Maximum atomic spin moments across crystals that contain chromium

Here are maximum atomic spin moments for 13 crystals that contain chromium. None of these are measured. They were calculated with r2SCAN+rVV10 in the unnamed code. These calculations start from structures relaxed with PBEsol. The mean atomic mass does not depend on the method. It follows from the formula.

```json
[
  {"crystal": "CrReTe6 (P4/m)", "mean atomic mass (u)": 125.5, "max. spin moment of an atom (μB)": 2.485},
  {"crystal": "CrReSe6 (P4/m)", "mean atomic mass (u)": 89.0, "max. spin moment of an atom (μB)": 1.944},
  {"crystal": "Ba2CrHgS4 (P4/mmm)", "mean atomic mass (u)": 81.9, "max. spin moment of an atom (μB)": 3.103},
  {"crystal": "CrBiO3 (R32)", "mean atomic mass (u)": 61.8, "max. spin moment of an atom (μB)": 2.443},
  {"crystal": "Ta5Cr5N12 (P321)", "mean atomic mass (u)": 60.6, "max. spin moment of an atom (μB)": 2.229},
  {"crystal": "TaCrO4 (Pmn2_1)", "mean atomic mass (u)": 49.5, "max. spin moment of an atom (μB)": 2.340},
  {"crystal": "CrMo3N4 (P-3m1)", "mean atomic mass (u)": 49.5, "max. spin moment of an atom (μB)": 2.010},
  {"crystal": "Sr2CrGeO6 (P-3m1)", "mean atomic mass (u)": 39.6, "max. spin moment of an atom (μB)": 1.708},
  {"crystal": "ZrTi3CrN5 (I4mm)", "mean atomic mass (u)": 35.7, "max. spin moment of an atom (μB)": 2.273},
  {"crystal": "NaCr2AgF8 (Immm)", "mean atomic mass (u)": 32.2, "max. spin moment of an atom (μB)": 2.363},
  {"crystal": "Cr2FeO4 (spinel)", "mean atomic mass (u)": 32.0, "max. spin moment of an atom (μB)": 3.219},
  {"crystal": "Ti2CrN3 (Immm)", "mean atomic mass (u)": 31.6, "max. spin moment of an atom (μB)": 2.137},
  {"crystal": "NaLiCr2F8 (Immm)", "mean atomic mass (u)": 23.8, "max. spin moment of an atom (μB)": 2.361}
]
```

Cr2FeO4 has the largest maximum atomic spin moment, at 3.219 μB. Sr2CrGeO6 has the smallest, at 1.708 μB. There is no clear link between maximum atomic spin moment and mean atomic mass in these data. Compare CrReTe6 and CrBiO3. The maximum atomic spin moment is almost equal (2.485 μB, 2.443 μB). The mean atomic mass is not (125.5 u, 61.8 u).